Calculated effective hole mass and effective electron mass of crystals of four elements

The following table covers 13 crystals of four elements. Their effective hole mass and effective electron mass are not measured values but results of RPBE calculations that I carried out with SIESTA 5.4.2. I took the structures from an earlier relaxation with PBE.

| crystal | structure | hole mass (mₑ) | electron mass (mₑ) |
|---|---|---|---|
| ScNbSi2O8 | I-4m2 | 2.47 | 2.0 |
| Y2TaNbO8 | P2 | 1.88 | 3.5 |
| SrSn2PbO6 | I-42m | 1.56 | 0.5 |
| Sc2Al3BN6 | P3m1 | 1.39 | 0.7 |
| Ba2HfTiO6 | P4/mmm | 1.29 | 0.7 |
| K2Zn3P2Br2 | Ima2 | 1.19 | 0.3 |
| ScPb2BiO6 | Imm2 | 0.98 | 0.6 |
| La2ScAlO6 | P4/mmm | 0.78 | 0.7 |
| Na3Li2Ag3Se4 | Cm | 0.43 | 0.2 |
| Mg2Cd2HgSe5 | P3m1 | 0.26 | 0.1 |
| ZnCdPb6Se8 | P2/m | 0.21 | 0.2 |
| BeCdHgTe3 | P3m1 | 0.16 | 0.1 |
| CsSnICl2 | P4/mmm | 0.08 | 0.1 |

A larger effective hole mass usually goes together with a larger effective electron mass in this table. Compared with La2ScAlO6, SrSn2PbO6 has a larger effective hole mass, 1.56 mₑ against 0.78 mₑ. Its effective electron mass, however, is smaller: 0.5 mₑ for SrSn2PbO6 and 0.7 mₑ for La2ScAlO6.